Calculated values for crystals of three elements, shear modulus and bulk modulus

Using RPBE+D3 in VASP, we computed the shear modulus and bulk modulus of 7 crystals of three elements. The table summarizes what came out.

| crystal | shear modulus (GPa) | bulk modulus (GPa) |
|---|---|---|
| InB3N4 (P-43m) | 145.61 | 261.6 |
| BiIO (P4/nmm) | 19.04 | 31.0 |
| SrSnO3 (cubic perovskite) | 84.48 | 134.3 |
| BiClO (P4/nmm) | 25.04 | 48.3 |
| BaSnO3 (cubic perovskite) | 86.53 | 126.4 |
| Al2SbAs (P-4m2) | 34.16 | 60.4 |
| BiBrO (P4/nmm) | 22.35 | 38.2 |

The highest bulk modulus in the table belongs to InB3N4, and the lowest bulk modulus belongs to BiIO. Sorting by shear modulus and by bulk modulus gives broadly similar orders, since crystals with a higher shear modulus tend to have a higher bulk modulus. When BaSnO3 and SrSnO3 are compared, the tendency is reversed: BaSnO3 has the higher shear modulus, 86.53 GPa against 84.48 GPa, yet its bulk modulus is lower, 126.4 GPa against 134.3 GPa. The series BiClO 48.3 GPa, BiBrO 38.2 GPa, BiIO 31.0 GPa replaces a single element by the next one down its group, and each replacement lowers the bulk modulus. Group the rows into the 3 crystals that contain bismuth and the rest. The first group has a mean bulk modulus of 39.2 GPa, the second a mean of 145.7 GPa.